The table lists density of states near the Fermi level and density for 13 crystals that contain carbon, calculated with r2SCAN+SOC in the unnamed plane-wave code. The formula alone fixes the mean atomic mass, so no calculation enters that column.

| crystal | DOS within 0.2 eV of the Fermi level (states/eV per atom) | density (g/cm³) | mean atomic mass (u) |
|---|---|---|---|
| Hf2InC (R3m) | 0.230 | 11.4 | 121.0 |
| TaC (P-62m) | 0.549 | 13.2 | 96.5 |
| ZrHf2CN2 (P3m1) | 0.258 | 11.2 | 81.4 |
| Nb2GeC (P6_3/mmc) | 0.333 | 7.8 | 67.6 |
| Nb2Mo2CN3 (P3m1) | 0.264 | 8.5 | 54.0 |
| Zr2CN (Pnnm) | 0.314 | 6.9 | 52.1 |
| Si2Ge3C (P3m1) | 0.097 | 4.4 | 47.7 |
| Zr3VC4 (Cmmm) | 0.330 | 6.4 | 46.6 |
| V2GaC (R3m) | 0.526 | 6.5 | 45.9 |
| ZrVC2 (R-3m) | 0.435 | 6.3 | 41.5 |
| VMo2SiC4 (P3m1) | 0.359 | 5.6 | 39.9 |
| V4C3 (Cmmm) | 0.575 | 5.8 | 34.3 |
| Si6GeC (R3m) | 0.036 | 2.9 | 31.6 |

Crystals with a higher mean atomic mass tend to have a higher density as well. Compare Si2Ge3C with ZrVC2: the mean atomic mass of Si2Ge3C is higher at 47.7 u (against 41.5 u), but its density of 4.4 g/cm³ is lower than the 6.3 g/cm³ of ZrVC2. Although its atoms are heavier, Si2Ge3C is the less dense crystal. The reason is space: the volume per atom of Si2Ge3C is 18.07 Å³, while that of ZrVC2 is 10.89 Å³. Since density equals mean atomic mass divided by volume per atom, this outweighs the heavier atoms. Of all entries, Si6GeC shows the lowest density, 2.9 g/cm³, and TaC the highest density, 13.2 g/cm³.